Density of states near the Fermi level, distance to the site's neighbours and change in volume per atom of point defects in crystals that contain molybdenum

The table below gives calculated values of the density of states near the Fermi level, distance to the site's neighbours and change in volume per atom for 7 point defects in crystals that contain molybdenum. All calculations used PBEsol as implemented in VASP 6.6.1.

```
crystal   crystal structure                                            defect  DOS within 0.4 eV of the Fermi level (states/eV per atom)  mean distance to neighbours (Å)  change in volume (%)
Mo                      bcc                                           3.12% W                                                        0.6                           2.7152                 0.100
NiMo                 P4/mmm  12.5% W, +1.6% biaxial strain in the (001) plane                                                        1.0                           2.6330                 0.097
TaCo6Mo              P4/mmm                         W-doped, cell of 32 atoms                                                        0.9                           2.5069                −0.401
TaWMo2P4               Amm2                                           8.33% S                                                        0.4                           2.4509                −0.054
MoB2                   R-3m                                          12.5% Re                                                        0.3                           2.3273                −0.367
Mo5B6                  Cmmm                                             10% V                                                        0.4                           2.3064                −1.138
TiMoC                 I-4m2                                             10% N                                                        0.6                           2.0588                −0.505
```

Among the crystals listed, the largest distance to the site's neighbours is found for Mo with 3.12% W, at 2.7152 Å, while TiMoC with 10% N has the smallest, at 2.0588 Å. Across the table, change in volume per atom and distance to the site's neighbours broadly rise together. Exceptions do occur. TaWMo2P4 with 8.33% S has a larger change in volume per atom than W-doped TaCo6Mo (−0.054 % against −0.401 %), yet its distance to the site's neighbours is smaller (2.4509 Å against 2.5069 Å).